This table holds maximum gap near the Fermi level and change in volume per atom of 9 yttrium-doped crystals. Each value is a PBEsol result from VASP.

| crystal | crystal structure | defect | max. gap near the Fermi level (eV) | change in volume (%) |
|---|---|---|---|---|
| MgO | rock salt | Y-doped, cell of 54 atoms | 4.34 | 4.091 |
| HfO2 | P2_1/c | Y-doped, cell of 24 atoms | 4.16 | 2.741 |
| ZrHfO4 | Cmmm | Y-doped, cell of 24 atoms | 3.91 | 2.540 |
| Sc3Al2N5 | C2/m | Y-doped, cell of 30 atoms | 0.47 | 2.186 |
| ZrCdO3 | R3c | Y-doped, cell of 30 atoms | 2.60 | 1.982 |
| MgSc2S4 | spinel | Y-doped, cell of 28 atoms | 1.48 | 1.604 |
| CaHF | half-Heusler | Y-doped, cell of 24 atoms | 3.94 | -0.061 |
| BaSr7Ti8O24 | Pm-3m | Y-doped, cell of 40 atoms | 2.01 | -0.603 |
| LaMg2TaO6 | R-3 | Y-doped, cell of 40 atoms | 4.19 | -1.441 |

Here the change in volume per atom varies without a clear connection to the maximum gap near the Fermi level. Of all entries, Y-doped MgO shows the largest change in volume per atom (4.091 %) and Y-doped LaMg2TaO6 the smallest (-1.441 %). Similar maximum gap near the Fermi level does not mean similar change in volume per atom. For Y-doped HfO2 and Y-doped LaMg2TaO6, the maximum gap near the Fermi level is 4.16 eV and 4.19 eV, the change in volume per atom 2.741 % and -1.441 %.